**Computed net spin moments per atom of crystals that contain chromium**

For 9 crystals that contain chromium I ran r2SCAN calculations in VASP. The table gives the resulting net spin moments per atom. The structures were relaxed beforehand with PBE+U. The mean atomic mass is not computed. I derived it from the formula.

| crystal | structure | net moment per atom (μB) | mean atomic mass (u) |
|---|---|---|---|
| Cr3As2O8 | P2_1/c | 0.31 | 33 |
| CrFeP2O8 | P2_1/m | 0.17 | 25 |
| LaLuCr2O6 | Pmc2_1 | 0.00 | 51 |
| SrCr2Sb2O8 | R-3 | 0.46 | 43 |
| Cr2CdSi2O8 | P-3c1 | 0.00 | 31 |
| K4Cr2O5 | C2/c | 0.00 | 31 |
| Ta2Zn2CrO8 | C2/c | 0.00 | 52 |
| Cr2SbO5 | I4_1/amd | 0.85 | 38 |
| Sr3CrFeO6 | R-3c | 0.18 | 42 |

In this table the mean atomic mass does not follow the net spin moment per atom in any clear way. Whether each of these crystals can be made is open. Calculations of this kind do not answer it, and some crystals are purely theoretical.